# Films that contain calcium: work function and surface energy

This data set contains 12 films that contain calcium. For each, VASP with PBE provides the calculated work function and surface energy.

| crystal | crystal structure | film | work function (eV) | surface energy (J/m²) |
|---|---|---|---|---|
| CaB6(110) | Pm-3m | 11.7 Å | 5.1 | 2.946 |
| CaNi2Si2(100) | I4/mmm | 4.0 Å | 3.9 | 1.319 |
| Ca2ZnPt(010) | Amm2 | 8.4 Å | 3.0 | 0.688 |
| CaAl2GaAs(11-20) | P3m1 | 6.3 Å | 4.0 | 0.680 |
| CaTiBePb2(100) | P4/nmm | 6.7 Å | 3.8 | 0.623 |
| CaMg(100) | Cmmm | 7.8 Å | 3.0 | 0.612 |
| CaAg4Bi2(10-10) | R-3m | 7.0 Å | 3.9 | 0.569 |
| Ca2LiMg(110) | Heusler | 11.2 Å | 3.0 | 0.503 |
| CaAl2InAs(11-20) | P3m1 | 6.6 Å | 3.7 | 0.430 |
| CaLi2Si(110) | P4/mmm | 5.0 Å | 3.1 | 0.405 |
| SrCa(110) | P4/mmm | 8.6 Å | 2.5 | 0.387 |
| Sr3Ca(111) | Cu3Au type | 6.8 Å | 2.6 | 0.355 |

- In most cases, a crystal whose work function is larger also has a higher surface energy.
- Compare CaAg4Bi2(10-10) with Ca2ZnPt(010): CaAg4Bi2(10-10) has a larger work function (3.9 eV against 3.0 eV), and still its surface energy is lower (0.569 J/m² against 0.688 J/m²).
- CaB6(110) has the highest surface energy in the table, at 2.946 J/m², and Sr3Ca(111) has the lowest, at 0.355 J/m².